The table below lists the band gap and ionisation energy of 17 single layers that contain chlorine, as I calculated them with HSE06 in VASP 6.6.1. The crystal structures come from an earlier relaxation with PBE.

| crystal | band gap (eV) | ionisation energy (eV) |
|---|---|---|
| MnCl2 | 4.753 | 7.84 |
| LiGaCl4 | 4.782 | 8.84 |
| Pb3Br4Cl2 | 3.753 | 7.76 |
| NiCl2 | 4.182 | 8.20 |
| InCl | 3.510 | 5.67 |
| PbCl2 | 4.066 | 8.05 |
| MgZnCd2Cl8 | 5.569 | 8.90 |
| BiCl3 | 4.317 | 8.50 |
| LiScCl4 | 4.652 | 8.82 |
| TiCl3 | 2.597 | 6.94 |
| Pb3BrCl5 | 3.980 | 7.96 |
| GaCl3 | 5.337 | 8.99 |
| CdHgCl4 | 3.953 | 8.65 |
| LiAlCl4 | 6.011 | 8.61 |
| PbBrCl | 3.824 | 7.82 |
| YCl3 | 6.598 | 9.37 |
| CuCl | 3.312 | 6.88 |

The ionisation energy of YCl3, 9.37 eV, is the highest in the table, and that of InCl, 5.67 eV, is the lowest. As a rule, the ionisation energy and the band gap rise together in this table, though not in every case. The tendency does not hold for CdHgCl4 and MnCl2. The ionisation energy of CdHgCl4 is higher (8.65 eV against 7.84 eV), but its band gap (3.953 eV) is smaller than that of MnCl2 (4.753 eV).